Listed below are the distance to the site's neighbours, maximum gap near the Fermi level and change in volume per atom of 7 point defects in crystals that contain oxygen. The values were calculated with VASP at the PBEsol level.

```
crystal   crystal structure                      defect  mean distance to neighbours (Å)  max. gap near the Fermi level (eV)  change in volume (%)
Ta3SbO10               Pmm2                        5% F                            2.036                                 0.9                  1.73
MgZnO2                   Pm   H-doped, cell of 32 atoms                            2.100                                 2.1                  1.53
La2O3                 P-3m1   F-doped, cell of 30 atoms                            2.473                                 3.8                  0.40
SrTiO3     cubic perovskite                      25% La                            2.722                                 2.2                  0.31
TaNbO5               P2_1/m  Mo-doped, cell of 28 atoms                            1.944                                 1.4                 -0.73
WO3                  P4/nmm  Te-doped, cell of 32 atoms                            1.910                                 1.0                 -0.81
AlGaO3                  R32                    12.5% Co                            1.934                                 1.7                 -0.92
```

Crystals with a larger maximum gap near the Fermi level tend to show a larger distance to the site's neighbours as well. This tendency is not followed by AlGaO3 with 12.5% Co and Ta3SbO10 with 5% F. Although the maximum gap near the Fermi level of AlGaO3 with 12.5% Co is larger (1.7 eV against 0.9 eV), its distance to the site's neighbours of 1.934 Å is smaller than the 2.036 Å of Ta3SbO10 with 5% F.